**Table of volume per atom, Fermi velocity, density and maximum atomic spin moment for crystals of three elements**

Here we look at 9 crystals of three elements. The table shows their volume per atom, Fermi velocity, density and maximum atomic spin moment. We calculated these values with PBE, using VASP.

```
crystal            volume per atom (Å³)  mean Fermi velocity (×10⁵ m/s)  density (g/cm³)  max. spin moment of an atom (μB)
NiRh2Sn (Heusler)                  14.9                             1.8             10.7                             0.641
Co2PCl (P-4m2)                     14.9                             1.5              5.1                             0.886
FeCo2Ni (Cmmm)                     11.1                             2.9              8.7                             2.561
FeCo2Ni (I4/mmm)                   11.1                             3.1              8.7                             2.602
Fe2CoPt (P2/m)                     12.8                             2.7             11.9                             2.767
CrWSb2 (P-6m2)                     19.7                             2.9             10.1                             2.828
Mn2ZnAu (P4/mmm)                   15.2                             4.4             10.2                             3.614
MnCuPd2 (Pmmm)                     14.3                             5.1              9.6                             3.870
MnCuSe2 (R-3m)                     18.1                             6.8              6.3                             3.921
```

The Fermi velocity and the maximum atomic spin moment tend to move together. Where the Fermi velocity is higher, the maximum atomic spin moment is usually larger too. A few crystals may not follow this. The trend has exceptions, and FeCo2Ni (Cmmm) and Fe2CoPt are one example. FeCo2Ni (Cmmm) has a higher Fermi velocity than Fe2CoPt (2.9 ×10⁵ m/s versus 2.7 ×10⁵ m/s). Still, the maximum atomic spin moment of FeCo2Ni (Cmmm) is smaller (2.561 μB versus 2.767 μB). Now split the table into two groups. 3 crystals contain manganese. Their mean Fermi velocity is 5.4 ×10⁵ m/s. The remaining crystals have a mean Fermi velocity of 2.5 ×10⁵ m/s. Let us start with the Fermi velocity. MnCuSe2 has the highest Fermi velocity in the table, at 6.8 ×10⁵ m/s. Co2PCl has the lowest, at 1.5 ×10⁵ m/s.